### Volume per atom, lattice parameter c and band gap of crystals of space group P-6 that contain nitrogen

I calculated the volume per atom, lattice parameter c and band gap of 7 crystals of space group P-6 that contain nitrogen with rev-vdW-DF2 in VASP, and the table below lists the results. The column with mean atomic mass is taken from the formula, not from any calculation.

\begin{tabular}{lrrrr}
\hline
crystal & volume per atom (Å³) & mean atomic mass (u) & c (Å) & band gap (eV) \\
\hline
AlIn2B3N6 & 12.754 & 31 & 6.78 & 2.00 \\
GaIn2B3N6 & 13.313 & 35 & 7.02 & 1.80 \\
ZrCrN2 & 10.790 & 43 & 5.68 & 0.00 \\
Ga3In2BN6 & 15.749 & 44 & 7.05 & 0.90 \\
ZrMoN2 & 11.697 & 54 & 5.84 & 0.00 \\
TaVN2 & 10.303 & 65 & 5.56 & 0.00 \\
ZrWN2 & 11.733 & 76 & 5.86 & 0.00 \\
\hline
\end{tabular}

Sorted by lattice parameter c, the crystals stand in exactly the same order as sorted by volume per atom. The lattice parameter c ranges from 5.56 Å for TaVN2 to 7.05 Å for Ga3In2BN6.